Shortest interatomic distance and volume per atom of crystals of space group Pnma: calculated values

For 9 crystals of space group Pnma, the shortest interatomic distance and volume per atom given here were obtained from calculations with PBEsol, performed in the unnamed code.

```
crystal	shortest distance (Å)	volume per atom (Å³)
MnB	1.797	8.07
Fe3B	2.031	9.24
HfSi	2.451	16.68
Rh2Si	2.397	12.96
Al3Ni	2.429	14.36
Co2P	2.125	10.22
YF3	2.281	11.82
MnCoSi	2.230	11.41
Ca2Si	2.955	26.57
```

The volume per atom ranges from 8.07 Å³ for MnB to 26.57 Å³ for Ca2Si. When the crystals are arranged by their volume per atom, they appear in exactly the same order as when arranged by their shortest interatomic distance, without exception.